The values in the table are computed ones: the surface energy and mean nearest-neighbour distance of 13 films with (10-11) faces, from EAM runs in LAMMPS 22 Jul 2025.

| crystal | crystal structure | film | surface energy (J/m²) | mean nearest-neighbour distance (Å) |
|---|---|---|---|---|
| Mg(10-11) | R-3m | 11.0 Å | 0.371 | 3.138 |
| Ag(10-11) | R-3m | 7.4 Å | 0.652 | 2.855 |
| AgAu4(10-11) | R-3m | 5.0 Å | 1.043 | 2.706 |
| Al4Ag(10-11) | R-3m | 7.5 Å | 1.058 | 2.757 |
| AlCu(10-11) | R-3m | 4.8 Å | 1.284 | 2.454 |
| Zr(10-11) | hcp | 12.1 Å | 1.342 | 3.156 |
| AlCu4(10-11) | R-3m | 9.0 Å | 1.348 | 2.513 |
| Ag2Pd7(10-11) | P-31m | 10.6 Å | 1.583 | 2.701 |
| Al3Ni2(10-11) | R-3m | 4.7 Å | 1.653 | 2.472 |
| FeCu4(10-11) | R-3m | 4.4 Å | 1.662 | 2.425 |
| Pd4Mo(10-11) | R-3m | 4.7 Å | 1.753 | 2.604 |
| AlNi(10-11) | P6/mmm | 4.8 Å | 1.795 | 2.434 |
| Fe2Ni3(10-11) | R-3m | 8.5 Å | 1.861 | 2.425 |

If you compare two crystals from the table, the one with the larger mean nearest-neighbour distance usually has the lower surface energy. An example that breaks the trend is Zr(10-11), which has a larger mean nearest-neighbour distance than AgAu4(10-11) (3.156 Å and 2.706 Å) but a surface energy that is higher (1.342 J/m² and 1.043 J/m²).